Below, the band gaps of 12 crystals that contain germanium are shown. These values were obtained from r2SCANh calculations in VASP. Before these calculations, the structures had been relaxed with PBE. Unlike the other columns, the mean atomic mass is taken from the formula. No calculation is needed for it.

```
crystal	structure	band gap (eV)	mean atomic mass (u)
Si3Ge	P-3m1	1.1	39.2
Si14GeSn	Amm2	1.1	36.5
ZrGeO4	P-4m2	2.2	38.0
GeO2	P4_2/mnm	2.8	34.9
Zn2GeSnO6	Ima2	3.1	41.8
SiGeO4	P-42_1m	4.4	27.5
SiGeO4	Cmmm	4.4	27.5
GeO2	P6_322	4.5	34.9
SiGeO4	Fmmm	5.3	27.5
SiGeO4	C222_1	5.8	27.5
Si2GeO6	C2	6.0	25.0
Si3GeO8	P3	6.0	23.7
```

Crystals with a higher mean atomic mass mostly have a smaller band gap. This is a tendency, not a strict rule. One exception is Zn2GeSnO6 compared with Si14GeSn: Zn2GeSnO6 has the higher mean atomic mass of the two (41.8 u against 36.5 u), yet its band gap is larger (3.1 eV against 1.1 eV).